## Mean nearest-neighbour distance and minimum direct gap for a set of crystals that contain carbon

Here we give the mean nearest-neighbour distance and minimum direct gap of 9 crystals that contain carbon. The values come from BEEF-vdW calculations in VASP.

| crystal | structure | mean nearest-neighbour distance (Å) | minimum direct gap (eV) |
|---|---|---|---|
| Mg2C | antifluorite | 2.365 | 1.33 |
| MgSn3C4N8 | R-3m | 1.544 | 2.13 |
| MgZn3C4N8 | R-3m | 1.478 | 2.54 |
| Mg2C3 | Pnnm | 1.681 | 2.72 |
| SiC | P3m1 | 1.892 | 3.06 |
| CS2 | Pbcn | 1.554 | 3.19 |
| Mg2ZnC3N6 | C2/m | 1.479 | 3.21 |
| CO2 | Pbcn | 1.173 | 6.39 |
| CO2 | Pnma | 1.174 | 6.53 |

CO2 (Pnma) has the largest minimum direct gap in the table, 6.53 eV. Mg2C has the smallest, 1.33 eV. In most cases, a crystal with a larger minimum direct gap has a smaller mean nearest-neighbour distance. This is a tendency, not a law. MgSn3C4N8 and SiC are a counterexample. With 3.06 eV against 2.13 eV, SiC has the larger minimum direct gap. But its mean nearest-neighbour distance is larger: 1.892 Å, against 1.544 Å for MgSn3C4N8. CS2 and MgZn3C4N8 also break the trend. The minimum direct gap of CS2 is larger, at 3.19 eV against 2.54 eV. But the mean nearest-neighbour distance of CS2 is larger, at 1.554 Å against 1.478 Å. Of the crystals here, 5 contain magnesium. For them the mean minimum direct gap is 2.39 eV, against 4.79 eV for the others.

These calculations do not show whether all of these crystals can be made. Some of them exist only on paper.